The table lists the formation energy, elastic constant C13 and density of 12 crystals that contain tin, calculated with PET-OMat-S in UPET.

| crystal | structure | formation energy (eV/atom) | C13 (GPa) | density (g/cm³) |
|---|---|---|---|---|
| Hf4Sn3 | P6/mmm | -0.07 | 70 | 11.4 |
| Ag3Pd3Sn2 | R-3m | -0.26 | 59 | 10.2 |
| AgPtSn2 | P-3m1 | -0.28 | 62 | 9.9 |
| MnCo2RuSn2 | P-3m1 | -0.06 | 109 | 9.6 |
| InAg9Sn2 | P-6m2 | 0.05 | 46 | 9.2 |
| Ti2Fe4SnC | P4/mmm | 0.21 | 165 | 7.9 |
| SiGe4SnN8 | R3m | -0.03 | 78 | 6.2 |
| CdSnPbS3 | P3m1 | -0.48 | 45 | 6.1 |
| GeSnTeSe | R3m | -0.26 | 20 | 5.8 |
| GeSnN2 | R3m | 0.11 | -1 | 5.1 |
| MgSnAs2 | R3m | -0.26 | 23 | 4.2 |
| Li2WSnS6 | R3 | -0.64 | 6 | 3.8 |

The elastic constant C13 ranges from -1 GPa for GeSnN2 to 165 GPa for Ti2Fe4SnC. As a rule, the density is higher where the elastic constant C13 is higher. Ti2Fe4SnC is an exception: its elastic constant C13 is higher than that of Ag3Pd3Sn2 (165 GPa against 59 GPa), yet its density is lower (7.9 g/cm³ against 10.2 g/cm³). The same reversal holds for MnCo2RuSn2 relative to Hf4Sn3: a higher elastic constant C13 (109 GPa against 70 GPa) together with a lower density (9.6 g/cm³ against 11.4 g/cm³).